For 16 crystals of three elements, the Debye temperature, linear thermal expansion coefficient at 300 K and elastic constant C44 given here were calculated with PET-OMAD-S, using UPET 0.3.1.

| crystal | structure | elastic Debye temperature (K) | linear thermal expansion at 300 K (×10⁻⁶/K) | C44 (GPa) |
|---|---|---|---|---|
| LiInGe | half-Heusler | 293 | 20.20 | 35 |
| LiCu2Si | Heusler | 430 | 19.83 | 96 |
| NaSrP | P-62m | 338 | 18.87 | 32 |
| BaZn2P2 | I4/mmm | 305 | 17.83 | 29 |
| MgAgSn | half-Heusler | 205 | 14.39 | 24 |
| ZrInNi2 | Heusler | 335 | 13.55 | 73 |
| AlCuRh2 | P4/mmm | 416 | 10.58 | 123 |
| ZrNiSn | half-Heusler | 369 | 9.20 | 61 |
| TiNiSi | half-Heusler | 583 | 7.50 | 99 |
| MgBeSe2 | P3m1 | 319 | 7.19 | 21 |
| Ga3InAs4 | P-43m | 282 | 6.16 | 43 |
| Ga4SbAs3 | I-42m | 299 | 5.95 | 48 |
| CoPdO2 | R-3m | 503 | 5.85 | 53 |
| Cd2TeSe | R3m | 165 | 5.47 | 11 |
| Ta2MoN3 | P-6m2 | 562 | 5.46 | 169 |
| Ga3SbP2 | I-4m2 | 320 | 4.50 | 46 |

Of all entries, the elastic constant C44 is highest for Ta2MoN3 and lowest for Cd2TeSe, the values being 169 GPa and 11 GPa respectively. In general, a higher elastic constant C44 goes together with a higher Debye temperature in this set, although the relation is not strict. One departure from this pattern concerns Ga3InAs4 and MgBeSe2. The elastic constant C44 of Ga3InAs4 is higher (43 GPa against 21 GPa), while its Debye temperature is lower (282 K against 319 K).